# Results for crystals of space group P-62m that contain phosphorus: formation energy, density and volume per atom

The table lists formation energy, density and volume per atom for 11 crystals of space group P-62m that contain phosphorus. I calculated every value with PBE, running VASP.

```json
[
  {"crystal": "CoNiP", "formation energy (eV/atom)": -0.501, "density (g/cm³)": 7.59, "volume per atom (Å³)": 10.83},
  {"crystal": "MgAgP", "formation energy (eV/atom)": -0.294, "density (g/cm³)": 5.10, "volume per atom (Å³)": 17.72},
  {"crystal": "Fe2P", "formation energy (eV/atom)": -0.473, "density (g/cm³)": 7.11, "volume per atom (Å³)": 11.11},
  {"crystal": "Ga2Ni6P", "formation energy (eV/atom)": -0.410, "density (g/cm³)": 8.16, "volume per atom (Å³)": 11.82},
  {"crystal": "Mg4PCl5", "formation energy (eV/atom)": -1.482, "density (g/cm³)": 2.02, "volume per atom (Å³)": 25.09},
  {"crystal": "Ni2P", "formation energy (eV/atom)": -0.493, "density (g/cm³)": 7.33, "volume per atom (Å³)": 11.20},
  {"crystal": "Mn3Co3AsP2", "formation energy (eV/atom)": -0.487, "density (g/cm³)": 7.43, "volume per atom (Å³)": 11.88},
  {"crystal": "Ca3Hg3AsP2", "formation energy (eV/atom)": -0.569, "density (g/cm³)": 6.65, "volume per atom (Å³)": 23.83},
  {"crystal": "Zr10Al3P3", "formation energy (eV/atom)": -0.759, "density (g/cm³)": 5.78, "volume per atom (Å³)": 19.51},
  {"crystal": "FeCuP", "formation energy (eV/atom)": -0.070, "density (g/cm³)": 6.94, "volume per atom (Å³)": 12.00},
  {"crystal": "Ti4P2C", "formation energy (eV/atom)": -1.095, "density (g/cm³)": 4.59, "volume per atom (Å³)": 13.72}
]
```

Where the density is higher, the volume per atom tends to be smaller. Ca3Hg3AsP2 and Ti4P2C go the other way. The density is 6.65 g/cm³ for Ca3Hg3AsP2 and 4.59 g/cm³ for Ti4P2C, so higher for Ca3Hg3AsP2, but the volume per atom of Ca3Hg3AsP2 is larger, 23.83 Å³ against 13.72 Å³. Because density is mean atomic mass over volume per atom, the heavier atoms of Ca3Hg3AsP2 (95 u on average, against 38 u for Ti4P2C) outweigh its larger volume per atom. That is why Ca3Hg3AsP2 is the denser one. The same goes for Ga2Ni6P compared with Fe2P. Its density is higher, 8.16 g/cm³ versus 7.11 g/cm³, but its volume per atom, at 11.82 Å³, is larger than the 11.11 Å³ of Fe2P. Although its atoms take up more room, Ga2Ni6P comes out denser than Fe2P. Its mean atomic mass is 58 u, compared with 48 u for Fe2P, and that more than makes up for the larger volume per atom. In terms of density, the range runs from 2.02 g/cm³ for Mg4PCl5 up to 8.16 g/cm³ for Ga2Ni6P.